The table below lists the band gap and effective electron mass of 7 crystals that contain chlorine, as calculated with PBE in FLEUR MaX-R8.1. Prior to these calculations, the crystal structures had been relaxed with r2SCAN. The mean atomic mass listed in the table is not a result of the calculations but follows directly from the chemical formula.

```
crystal            mean atomic mass (u)  band gap (eV)  electron mass (mₑ)
Sr2Cl2O (Cmmm)                    52.43            3.5                 0.6
Rb2SnCl6 (Fm-3m)                  55.82            2.6                 0.5
LiCl (rock salt)                  21.20            6.5                 0.5
PbClF (P4/nmm)                    87.22            3.5                 0.4
LiCuCl2 (R-3m)                    35.35            1.9                 0.4
CsPbI2Cl (P4/mmm)                125.87            1.5                 0.2
CsSnI2Cl (P4/mmm)                108.17            0.4                 0.1
```

On the whole, band gap and effective electron mass move in the same direction across the table, although individual crystals depart from this. This does not hold for LiCl and Sr2Cl2O. The band gap is 6.5 eV for LiCl and 3.5 eV for Sr2Cl2O, while the effective electron mass is 0.5 mₑ and 0.6 mₑ, so the effective electron mass of LiCl is smaller. The values of effective electron mass are bounded by those of Sr2Cl2O and CsSnI2Cl, at 0.6 mₑ and 0.1 mₑ respectively.

As a rule, PBE yields band gaps that are smaller than measured ones.